**Bulk modulus and volume per atom for a set of crystals of space group P4/mmm**

The bulk modulus and volume per atom of 7 crystals of space group P4/mmm are given in the table below. None of these values is measured: each was calculated with PBEsol in Quantum ESPRESSO.

```json
[
  {"crystal": "MnCo", "bulk modulus (GPa)": 285, "volume per atom (Å³)": 10.10},
  {"crystal": "SrMgO2", "bulk modulus (GPa)": 112, "volume per atom (Å³)": 13.80},
  {"crystal": "Sc2CuAu", "bulk modulus (GPa)": 109, "volume per atom (Å³)": 17.80},
  {"crystal": "CuRu", "bulk modulus (GPa)": 243, "volume per atom (Å³)": 12.53},
  {"crystal": "PdIr", "bulk modulus (GPa)": 295, "volume per atom (Å³)": 14.25},
  {"crystal": "SrLa", "bulk modulus (GPa)": 20, "volume per atom (Å³)": 41.31},
  {"crystal": "NaAu2N", "bulk modulus (GPa)": 68, "volume per atom (Å³)": 21.00}
]
```

- Of the crystals in the table, PdIr has the highest bulk modulus (295 GPa) and SrLa has the lowest bulk modulus (20 GPa).
- Crystals whose volume per atom is larger mostly turn out to have a lower bulk modulus.
- PdIr goes against this. Its volume per atom is larger than that of CuRu (14.25 Å³ against 12.53 Å³), yet its bulk modulus is higher (295 GPa against 243 GPa).